# Table of layer spacing, mean nearest-neighbour distance and interlayer binding energy for sheets that contain selenium

The following data cover 13 sheets that contain selenium. Their layer spacing, mean nearest-neighbour distance and interlayer binding energy were calculated with PET-OMAD-S+D3(BJ), using UPET 0.3.1.

| crystal | form | layer spacing (Å) | mean nearest-neighbour distance (Å) | binding energy of the two layers (J/m²) |
|---|---|---|---|---|
| ScSbTe2Se | turned 180°, Se over a deeper Te | 9.733 | 2.812 | 0.668 |
| Bi2Te2Se | parallel, Te over Bi | 9.989 | 3.010 | 0.614 |
| Y2Te2Se | parallel, Te over Y | 9.844 | 2.928 | 0.580 |
| InBiTe2Se | parallel, Te over Se | 9.412 | 2.918 | 0.710 |
| ZnSnSe2 | parallel, Se over Se | 8.262 | 2.529 | 0.362 |
| GaInTeSe | turned 180°, Se over a hollow | 7.966 | 2.610 | 0.516 |
| SnSeS | parallel, S over S | 5.689 | 2.615 | 0.504 |
| In2SeS | parallel, Se over a hollow | 7.930 | 2.568 | 0.466 |
| PtSe2 | parallel, Se over Se | 5.905 | 2.486 | 0.466 |
| GaSe | parallel, Se over a hollow | 7.705 | 2.428 | 0.469 |
| InSe | parallel, Se over a hollow | 8.058 | 2.626 | 0.487 |
| GaInSe2 | turned 180°, Se over Ga | 7.963 | 2.537 | 0.478 |
| Al2SeS | parallel, Se over S | 8.349 | 2.369 | 0.303 |

The values of interlayer binding energy span the interval between Al2SeS, with 0.303 J/m², and InBiTe2Se, with 0.710 J/m². Where the interlayer binding energy is higher, the mean nearest-neighbour distance is generally larger too. One departure from the tendency involves ScSbTe2Se and Y2Te2Se. Although ScSbTe2Se has the higher interlayer binding energy of the two, at 0.668 J/m² against 0.580 J/m², its mean nearest-neighbour distance of 2.812 Å is smaller than the 2.928 Å of Y2Te2Se. The mean interlayer binding energy is 0.618 J/m² for the 5 crystals that contain tellurium and 0.442 J/m² for the remainder.